## Calculated mean nearest-neighbour distance and formation energy of crystals that contain phosphorus

The table lists the mean nearest-neighbour distance and formation energy of 11 crystals that contain phosphorus. All values were calculated with PET-MAD-S 1.6 in UPET.

| crystal | mean nearest-neighbour distance (Å) | formation energy (eV/atom) |
|---|---|---|
| V2PC (P4/mmm) | 2.2502 | -0.2408 |
| Al2In4AsP5 (Pmm2) | 2.4797 | -0.4693 |
| GaRu2P (P2_1) | 2.3187 | -0.4947 |
| Al3B2AsP4 (R3m) | 2.1670 | -0.2836 |
| Al3B3Sb5P (P3m1) | 2.3225 | 0.0955 |
| Ca3Ag3BiP2 (P-6) | 2.8287 | -0.7596 |
| CdGeAsP (I2_12_12_1) | 2.4305 | -0.1521 |
| NbP (rock salt) | 2.5376 | -0.6484 |
| BP (rock salt) | 2.1290 | 0.7062 |
| AlIn5AsPN4 (Cm) | 2.1564 | -0.2223 |
| AlGa3SbP3 (Pmm2) | 2.4132 | -0.4549 |

BP has the highest formation energy here, 0.7062 eV/atom. Ca3Ag3BiP2 has the lowest, -0.7596 eV/atom. Crystals with a larger mean nearest-neighbour distance mostly have a lower formation energy. This is a tendency, not a strict rule. Compare Al3B3Sb5P with Al3B2AsP4. The mean nearest-neighbour distance of Al3B3Sb5P is larger, 2.3225 Å against 2.1670 Å. But the formation energy of Al3B3Sb5P is higher, 0.0955 eV/atom against -0.2836 eV/atom. The mean nearest-neighbour distance of BP is 2.1290 Å, and that of AlIn5AsPN4 is 2.1564 Å. These are close. The formation energy is not: 0.7062 eV/atom for BP, -0.2223 eV/atom for AlIn5AsPN4.